Here we have 9 point defects in crystals that contain niobium, and the table gives their density of states near the Fermi level, maximum shift of a host atom and outward shift of the neighbours as we calculate them with PBEsol in VASP.

| crystal | crystal structure | defect | DOS within 0.4 eV of the Fermi level (states/eV per atom) | max. shift of a host atom (Å) | mean outward shift of neighbours (Å) |
|---|---|---|---|---|---|
| TaNbMn4 | F-43m | Mn-on-Nb antisite, cell of 24 atoms | 1.414 | 0.065 | -0.042 |
| NbS | NiAs type | S vacancy, cell of 35 atoms | 0.603 | 0.061 | 0.030 |
| Ta2NbN3 | P-6 | Nb vacancy, cell of 35 atoms | 0.198 | 0.091 | 0.056 |
| TaNb2Al12Mo | Pmmm | Al vacancy (site 6 of 6), cell of 31 atoms | 0.290 | 0.147 | -0.062 |
| TiNbH4 | R-3m | Ti vacancy, cell of 23 atoms | 0.305 | 0.092 | -0.033 |
| NbSiC2 | P3m1 | Nb vacancy (site 1 of 2), cell of 31 atoms | 0.245 | 0.111 | 0.093 |
| Nb3Sn | Pm-3n | Sn vacancy, cell of 31 atoms | 1.182 | 0.042 | -0.041 |
| Hf5NbAl2C4 | P3m1 | Al vacancy (next to 6 Al, 3 Hf and 3 Nb), cell of 35 atoms | 0.359 | 0.070 | -0.006 |
| TaNbN2 | Pmm2 | Nb vacancy (site 1 of 2), cell of 23 atoms | 0.292 | 0.110 | 0.078 |

Of all these crystals, the Nb vacancy in Ta2NbN3 shows the lowest density of states near the Fermi level at 0.198 states/eV per atom, while the Mn-on-Nb antisite in TaNbMn4 reaches 1.414 states/eV per atom, the highest density of states near the Fermi level here. When the maximum shift of a host atom goes up, the density of states near the Fermi level mostly goes down. Not every pair follows it. The Al vacancy in TaNb2Al12Mo has a maximum shift of a host atom of 0.147 Å and the Nb vacancy in Ta2NbN3 one of 0.091 Å, but the density of states near the Fermi level of the Al vacancy in TaNb2Al12Mo is 0.290 states/eV per atom, which is higher than the 0.198 states/eV per atom of the Nb vacancy in Ta2NbN3.